# Crystals of three elements: density and mean nearest-neighbour distance

For 16 crystals of three elements, the density and mean nearest-neighbour distance were calculated with PBE, using VASP 6.6.1. The results are gathered in the table below. The column with the mean atomic mass is not calculated. Its values follow from the formula of each crystal.

\begin{tabular}{lrrrr}
\hline
crystal & structure & mean atomic mass (u) & density (g/cm³) & mean nearest-neighbour distance (Å) \\
\hline
Cd3HgSe4 & Pm & 107 & 5.887 & 2.688 \\
HfMoSe4 & P-4m2 & 98 & 7.349 & 2.683 \\
LuVMo2 & P2/m & 104 & 9.939 & 2.659 \\
Na3SbS4 & P-42\_1c & 40 & 2.760 & 2.588 \\
FeCoPt & P3m1 & 103 & 13.024 & 2.509 \\
CrNi6Mo & Pmm2 & 63 & 9.011 & 2.492 \\
MnFe2Ni3 & P2/m & 57 & 8.161 & 2.489 \\
ZrHfB2 & P4/mmm & 73 & 8.382 & 2.434 \\
TaMo2C3 & P-6m2 & 68 & 10.473 & 2.205 \\
TiBeB & P-6m2 & 23 & 3.837 & 2.081 \\
Ga3AsN2 & P3m1 & 52 & 5.643 & 2.051 \\
Mg2SnO4 & Imma & 33 & 4.598 & 2.039 \\
AlBiO3 & R-3c & 57 & 8.518 & 2.024 \\
ScTiB4 & Immm & 23 & 4.061 & 2.002 \\
Si4PbC5 & P3m1 & 38 & 5.278 & 1.915 \\
Ag2Si2O5 & P2 & 39 & 4.311 & 1.791 \\
\hline
\end{tabular}

Of all the crystals listed, FeCoPt has the highest density, at 13.024 g/cm³. The lowest density belongs to Na3SbS4, at 2.760 g/cm³. Crystals with a higher mean atomic mass tend to have a higher density as well. An exception is Cd3HgSe4. Its mean atomic mass (107 u) is higher than that of CrNi6Mo (63 u), while its density (5.887 g/cm³) is lower than that of CrNi6Mo (9.011 g/cm³). Why is Cd3HgSe4 the less dense crystal when its atoms are heavier? Density equals the mean atomic mass divided by the volume per atom, and in Cd3HgSe4 each atom has more room: 30.10 Å³ compared with 11.52 Å³ for CrNi6Mo. That accounts for it.